The table lists volume per atom and minimum direct gap for 15 crystals that contain hafnium, calculated with r2SCAN+D3(BJ) in the unnamed plane-wave code. Unlike the other columns, the mean atomic mass comes from the formula and was not calculated.

```
crystal,structure,volume per atom (Å³),minimum direct gap (eV),mean atomic mass (u)
Ba2HfTiO6,P4/mmm,13.53,2.9,60
ZrHfO4,Pmmn,11.10,4.8,56
HfWO5,I4mm,19.11,2.0,63
HfS2,R-3m,22.85,2.3,81
HfSn2Se2S4,C2/m,24.22,0.9,78
HfCdO3,R-3,13.02,3.8,68
Ba2HfSe4,I4/mmm,30.78,1.0,110
Zr2HfSe6,R-3,25.42,1.4,93
ZrHf2TiS8,P2/m,21.67,0.8,63
KLaHf2O6,I-42m,13.53,4.7,63
HfTiSe2S2,P2/m,22.15,0.4,75
HfS2,Fd-3m,22.63,0.9,81
HfPtSe3S,P3m1,22.88,1.3,107
HfSeS,P2/m,23.86,1.1,97
HfO2,P2_1/c,11.44,4.7,70
```

No crystal here exceeds the volume per atom of Ba2HfSe4, which is 30.78 Å³, and none falls below that of ZrHfO4, which is 11.10 Å³. Crystals with a higher mean atomic mass mostly have a larger volume per atom as well. An exception appears with HfO2 (mean atomic mass 70 u, volume per atom 11.44 Å³) and HfWO5 (mean atomic mass 63 u, volume per atom 19.11 Å³): the crystal with the higher mean atomic mass, HfO2, has the smaller volume per atom. HfCdO3 and ZrHf2TiS8 also go against the tendency. The mean atomic mass of HfCdO3 is higher, at 68 u compared with 63 u for ZrHf2TiS8, but its volume per atom is smaller, with 13.02 Å³ against 21.67 Å³. The 6 crystals that contain oxygen have a mean volume per atom of 13.62 Å³. The others average 24.05 Å³.